# Crystals that contain titanium and their minimum optical phonon frequency, elastic constant C13 and elastic constant C44

For 13 crystals that contain titanium, we calculated the minimum optical phonon frequency, elastic constant C13 and elastic constant C44 with MACE-MPA-0, running MACE. Here is what came out.

```
crystal    structure  min. optical phonon at Γ (cm⁻¹)  C13 (GPa)  C44 (GPa)
TiPbTeO2      P4/mmm                           -465.1       6.33       5.19
Zr2TiSe6       P-3m1                             33.9      33.01      18.44
TiWSi2Ge2       P4mm                             91.4      69.50     101.13
TiGaP          P-62m                             70.5      90.45      24.15
HfTiWC           R3m                             92.7      92.49      39.51
Ti4Ag3Ir      P4/mmm                            -69.9      96.02      49.50
Sc2TiSbO6         R3                             94.2      99.87      52.73
HfTiAl4C5        R3m                             92.0     105.71     103.63
TiCo4Mo         R-3m                             63.1     112.22      70.55
Ti2CO           R-3m                            184.6     124.27     100.66
TiTa2VC4      P4/mmm                            126.0     137.23     180.74
TiTaNbCo9       P4mm                             96.9     174.64     140.66
ZrTiVN3         P3m1                            111.6     185.87     135.74
```

On the whole, the elastic constant C44 follows the elastic constant C13 upward, although some crystals may not fit the trend. A case that breaks the pattern is Ti4Ag3Ir next to TiWSi2Ge2. Its elastic constant C13 is higher, 96.02 GPa compared with 69.50 GPa, and still its elastic constant C44 is lower, 49.50 GPa compared with 101.13 GPa. Of the crystals in the table, ZrTiVN3 has the highest elastic constant C13, at 185.87 GPa, and TiPbTeO2 the lowest, at 6.33 GPa. In the table above, a negative frequency stands for an imaginary one. Any imaginary frequency means the structure is not stable in this form.